Change in volume per atom and distance to the site's neighbours across a set of germanium-doped crystals

Here we look at 9 germanium-doped crystals. For each one, the change in volume per atom and distance to the site's neighbours were computed with PBEsol, using the unnamed plane-wave code, and the results are collected in the table.

| crystal | crystal structure | defect | change in volume (%) | mean distance to neighbours (Å) |
|---|---|---|---|---|
| GaTe | rock salt | Ge-doped, cell of 54 atoms | 0.153 | 2.92 |
| AlP | NiAs type | Ge-doped, cell of 72 atoms | 0.272 | 2.54 |
| AlGa2InSbAs3 | Cm | Ge-doped, cell of 32 atoms | -0.537 | 2.52 |
| AuPO4 | C2/c | Ge-doped, cell of 36 atoms | -2.288 | 1.81 |
| Si | Ia-3 | Ge-doped, cell of 64 atoms | 0.166 | 2.41 |
| W2Mo3Si3 | Ibam | Ge-doped, cell of 32 atoms | 0.505 | 2.59 |
| Mg3BN3 | P6_3/mmc | Ge-doped, cell of 56 atoms | 1.504 | 1.77 |
| Ba3SnO | Pm-3m | Ge-doped, cell of 35 atoms | -0.635 | 3.77 |
| MoSi2 | I4/mmm | Ge-doped, cell of 27 atoms | 0.652 | 2.63 |

Of all the crystals listed, Ge-doped Mg3BN3 has the largest change in volume per atom and Ge-doped AuPO4 the smallest change in volume per atom, with 1.504 % and -2.288 %. If you look for a link between distance to the site's neighbours and change in volume per atom here, you will not find a clear one.